**Films that contain oxygen compared by ionisation energy, electron affinity and minimum direct gap**

GPAW calculations at the PBE level gave the ionisation energy, electron affinity and minimum direct gap of the 17 films that contain oxygen listed here. Geometries were relaxed with PBEsol in a preceding step.

| crystal | crystal structure | film | ionisation energy (eV) | electron affinity (eV) | minimum direct gap (eV) |
|---|---|---|---|---|---|
| BaO(001) | rock salt | 14.0 Å | 3.1 | 1.02 | 2.15 |
| MgZnO2(001) | I4_1/amd | 10.6 Å | 4.5 | 3.01 | 2.87 |
| MgO(110) | rock salt | 13.4 Å | 4.6 | 2.45 | 2.18 |
| ZrO2(001) | I4_1/amd | 8.0 Å | 5.9 | 2.62 | 3.42 |
| Li2CO3(001) | C2/c | 5.6 Å | 6.0 | 1.02 | 5.07 |
| GaInO3(0001) | R-3 | 9.4 Å | 6.4 | 4.41 | 1.99 |
| ScGa2InO6(10-10) | P-3m1 | 11.5 Å | 6.5 | 4.57 | 2.00 |
| CdBiBrO2(010) | P2_1/m | 4.2 Å | 6.6 | 3.49 | 3.07 |
| TiO2(001) | – | 9 Å, O at the surface | 6.6 | 3.93 | 2.85 |
| TaNO(100) | C2/m | 12.4 Å | 6.9 | 4.61 | 2.47 |
| AlGaO3(10-11) | R-3 | 8.1 Å | 7.2 | 4.38 | 2.88 |
| Al3GaO6(11-20) | R-3 | 7.3 Å | 7.3 | 4.20 | 3.08 |
| HfTiO4(110) | Pmc2_1 | 3.6 Å | 7.3 | 3.60 | 3.72 |
| ZrTiO4(100) | Pmn2_1 | 3.9 Å | 7.5 | 3.41 | 4.08 |
| Ga2O3(10-11) | R-3c | 6.2 Å | 7.8 | 4.99 | 2.85 |
| SiGeO4(100) | Cmmm | 12.1 Å | 8.0 | 5.20 | 2.82 |
| GeO2(0001) | P3_221 | 9.5 Å | 8.2 | 4.60 | 3.70 |

Mean electron affinity: 4.51 eV for the 5 crystals that contain gallium, 3.25 eV for the rest. The electron affinity tends to be larger where the ionisation energy is higher. Compare ZrTiO4(100) and ScGa2InO6(10-10): the ionisation energy is 7.5 eV against 6.5 eV, the electron affinity 3.41 eV against 4.57 eV, so ZrTiO4(100) combines a higher ionisation energy with an electron affinity that is smaller.